### Formation energy and density of states near the Fermi level of crystals of space group Pm-3m

Listed here are 8 crystals of space group Pm-3m together with their formation energy and density of states near the Fermi level. The values were computed with r2SCAN in VASP.

```
crystal	formation energy (eV/atom)	DOS within 0.2 eV of the Fermi level (states/eV per atom)
HfV3C4	-0.590	0.533
CdNi3N	-0.119	0.589
Ru3SnC	0.029	0.280
Zr3TiC4	-0.997	0.113
HfAg3C	0.966	0.858
Ti3AlSi	0.110	0.772
Ti3AlC	-0.692	0.567
Ti3AlGe	0.231	0.878
```

The highest formation energy in the table is that of HfAg3C, at 0.966 eV/atom, and the lowest is that of Zr3TiC4, at −0.997 eV/atom. A higher density of states near the Fermi level mostly goes together with a higher formation energy in this table. An exception is found in Ti3AlC and Ru3SnC: the density of states near the Fermi level of Ti3AlC is higher (0.567 states/eV per atom against 0.280 states/eV per atom), but its formation energy of −0.692 eV/atom is lower than the 0.029 eV/atom of Ru3SnC. The formation energy grows at each step of the series Ti3AlC −0.692 eV/atom, Ti3AlSi 0.110 eV/atom, Ti3AlGe 0.231 eV/atom, in which one element descends its group.